# Defect formation energy, outward shift of the neighbours and maximum shift of a host atom for a set of oxygen vacancies in crystals that contain oxygen

Listed below are 12 oxygen vacancies in crystals that contain oxygen together with their defect formation energy, outward shift of the neighbours and maximum shift of a host atom, as calculated in SevenNet 0.13.0 at the SevenNet-l3i5+D3(BJ) level.

| crystal | crystal structure | defect | defect formation energy (eV) | mean outward shift of neighbours (Å) | max. shift of a host atom (Å) |
|---|---|---|---|---|---|
| Si2GeSnO8 | Immm | O vacancy (next to 1 Ge, 1 Si and 1 Sn), cell of 35 atoms | 3.7 | -0.14 | 0.431 |
| GeSn3O8 | Pmmm | O vacancy (site 4 of 4), cell of 23 atoms | 4.3 | -0.11 | 0.188 |
| HfSiO4 | I4_1/amd | O vacancy, cell of 35 atoms | 5.6 | -0.27 | 0.300 |
| SiGeO4 | P-42_1m | O vacancy (next to 2 Ge and 1 Si), cell of 23 atoms | 4.5 | -0.20 | 0.650 |
| HfO2 | Pca2_1 | O vacancy (4-fold site), cell of 23 atoms | 1.6 | -0.01 | 0.091 |
| LiMg6GaO8 | P4/mmm | O vacancy (next to 6 Mg), cell of 31 atoms | 7.4 | 0.01 | 0.036 |
| LaAs3O9 | C222_1 | O vacancy (site 5 of 5), cell of 25 atoms | 1.2 | -0.22 | 0.228 |
| GeSnO4 | Cmmm | O vacancy (next to 2 Ge and 1 Sn), cell of 23 atoms | 3.7 | -0.18 | 0.812 |
| GeO2 | P4_2/mnm | O vacancy, cell of 47 atoms | 4.4 | 0.06 | 0.206 |
| MgSn2O3 | P2_1/m | O vacancy (next to 4 Sn), cell of 23 atoms | 3.5 | -0.07 | 0.415 |
| ZnGa2O4 | spinel | O vacancy, cell of 27 atoms | 5.4 | -0.17 | 0.548 |
| LaSc2BiO6 | R3 | O vacancy (3-fold site), cell of 29 atoms | 5.5 | 0.14 | 0.715 |

Of the crystals listed, the O vacancy in LiMg6GaO8 has the highest defect formation energy (7.4 eV) and the O vacancy in LaAs3O9 the lowest (1.2 eV). We find no clear pattern linking the outward shift of the neighbours to the defect formation energy in this set. Here the defects carry no charge, and the energies assume that atoms are exchanged with the pure elements.